**Minimum optical phonon frequency, lattice parameter a, maximum zone-centre phonon frequency without LO shift and density across crystals of space group F-43m that contain oxygen**

The table below lists the minimum optical phonon frequency, lattice parameter a, maximum zone-centre phonon frequency without LO shift and density of 17 crystals of space group F-43m that contain oxygen, all calculated with MACE-MPA-0+D3(BJ) in MACE.

| crystal | min. optical phonon at Γ (cm⁻¹) | a (Å) | max. phonon at Γ, no LO shift (cm⁻¹) | density (g/cm³) |
|---|---|---|---|---|
| SiCO4 | -208.76 | 6.849 | 1309 | 2.152 |
| CaTaVO6 | -149.05 | 7.705 | 929 | 5.343 |
| CaTaSbO6 | -180.47 | 7.874 | 925 | 5.969 |
| TiSiO4 | -76.35 | 7.922 | 1019 | 1.869 |
| LiHfTiBiO6 | -255.51 | 7.947 | 891 | 7.123 |
| KHfTiBiO6 | -233.52 | 7.998 | 847 | 7.407 |
| SrLaZnSbO6 | -226.83 | 8.006 | 780 | 6.597 |
| BaMgHfTiO6 | -253.35 | 8.024 | 844 | 6.224 |
| KBaTiNbO6 | -178.34 | 8.035 | 816 | 5.291 |
| BaCaHfTiO6 | -163.17 | 8.070 | 827 | 6.315 |
| BaHfTiSnO6 | -130.33 | 8.120 | 787 | 7.175 |
| TiGeO4 | -86.54 | 8.196 | 945 | 2.226 |
| Mg4SiGeO8 | 197.14 | 8.217 | 764 | 3.902 |
| ZnGa4CdO8 | 118.99 | 8.545 | 719 | 6.225 |
| ZnTeO4 | -99.17 | 8.731 | 830 | 2.564 |
| MgSc4ZnO8 | 111.99 | 8.758 | 604 | 3.930 |
| MgZnIn4O8 | 71.89 | 8.977 | 579 | 6.215 |

- Of all the entries, LiHfTiBiO6 has the lowest minimum optical phonon frequency (-255.51 cm⁻¹), while Mg4SiGeO8 has the highest (197.14 cm⁻¹).
- There is a general tendency for the minimum optical phonon frequency to be higher when the lattice parameter a is larger, but it is a tendency, not a strict rule.
- BaMgHfTiO6 and CaTaVO6 go against the trend. The lattice parameter a is larger for BaMgHfTiO6 (8.024 Å versus 7.705 Å), but the minimum optical phonon frequency of BaMgHfTiO6 (-253.35 cm⁻¹) is lower than that of CaTaVO6 (-149.05 cm⁻¹).
- Likewise, KBaTiNbO6 does not follow the pattern when compared with TiSiO4. Its lattice parameter a is larger, at 8.035 Å against 7.922 Å, while its minimum optical phonon frequency, at -178.34 cm⁻¹, is lower than that of TiSiO4, which is -76.35 cm⁻¹.
- Compare ZnTeO4 and MgSc4ZnO8. Their lattice parameter a is almost equal, 8.731 Å and 8.758 Å, while the minimum optical phonon frequency is -99.17 cm⁻¹ for ZnTeO4 and 111.99 cm⁻¹ for MgSc4ZnO8.
- The 4 crystals that contain magnesium have a mean minimum optical phonon frequency of 31.92 cm⁻¹, and the rest have a mean of -143.77 cm⁻¹.

Keep in mind that a negative value among these phonon frequencies marks an imaginary frequency. When one shows up, the structure is not stable in this form.